### Bulk modulus, minimum optical phonon frequency and volume per atom in crystals of space group Cmcm

Calculations with SevenNet-l3i5, performed in SevenNet, provide the bulk modulus, minimum optical phonon frequency and volume per atom of 12 crystals of space group Cmcm, which are shown in the table.

| crystal | bulk modulus (GPa) | min. optical phonon at Γ (cm⁻¹) | volume per atom (Å³) |
|---|---|---|---|
| Fe2WB3 | 249.00 | 93.97 | 8.983 |
| ZnGe2O5 | 166.10 | 92.51 | 11.194 |
| FeCo3Ge | 217.26 | 61.62 | 11.508 |
| Co4Pd | 209.84 | 104.59 | 12.080 |
| MgHf2O5 | 149.12 | 63.07 | 13.473 |
| Sb3N5 | 150.68 | 94.54 | 14.099 |
| CaHf2O5 | 145.56 | 65.20 | 14.718 |
| Hf3Co2Ge3 | 158.26 | 47.35 | 16.227 |
| InCuAu | 97.44 | 32.87 | 17.529 |
| YAlGa | 70.16 | 69.09 | 20.928 |
| LaTiGe2 | 81.30 | 42.99 | 22.078 |
| SrZnTeO | 46.59 | −124.95 | 22.457 |

Among the crystals in the table, Co4Pd has the highest minimum optical phonon frequency, at 104.59 cm⁻¹, and SrZnTeO the lowest, at −124.95 cm⁻¹. In general, the volume per atom is smaller where the minimum optical phonon frequency is higher, with some exceptions. Not every pair follows this rule. With 94.54 cm⁻¹ against 61.62 cm⁻¹, Sb3N5 has a higher minimum optical phonon frequency than FeCo3Ge, but its volume per atom is larger: 14.099 Å³ compared with 11.508 Å³. Likewise, Co4Pd has a higher minimum optical phonon frequency than Fe2WB3 (104.59 cm⁻¹ and 93.97 cm⁻¹, respectively), and yet its volume per atom is larger, with 12.080 Å³ compared with 8.983 Å³.

In the table of phonon frequencies, a negative value stands for an imaginary frequency. An imaginary frequency means that the structure is not stable in this form.